For 11 crystals that contain titanium, the table gives the volume per atom and density as calculated in the unnamed plane-wave code at the r2SCAN level. Unlike the other columns, the mean atomic mass is fixed by the formula alone.

```
crystal           mean atomic mass (u)  volume per atom (Å³)  density (g/cm³)
TiO2 (P4_2/mnm)                     27                 10.40             4.25
Ti4H3 (P-42m)                       28                 11.10             4.16
Ti8C5 (R-3m)                        34                 12.36             4.58
TiSi2 (Fddd)                        35                 13.97             4.12
SrTiO3 (Cmmm)                       37                 12.03             5.07
TiSi (rock salt)                    38                 16.47             3.83
TiCo (CsCl type)                    53                 13.33             6.65
Hf3TiO8 (P-43m)                     59                 10.73             9.18
TiSe (Pnma)                         63                 17.54             6.00
TiTe2 (fluorite)                   101                 27.15             6.18
TiHg2 (fluorite)                   150                 22.37            11.11
```

Compared pair by pair, the crystal whose mean atomic mass is higher usually has the higher density too. TiSi and TiO2 run counter to this tendency. The mean atomic mass of TiSi (38 u) exceeds that of TiO2 (27 u), whereas the density of TiSi (3.83 g/cm³) is lower than that of TiO2 (4.25 g/cm³). Comparing TiSi with TiO2, the heavier atoms point to a higher density for TiSi. The larger volume per atom of TiSi, 16.47 Å³ against 10.40 Å³, reverses this and makes TiSi the less dense crystal.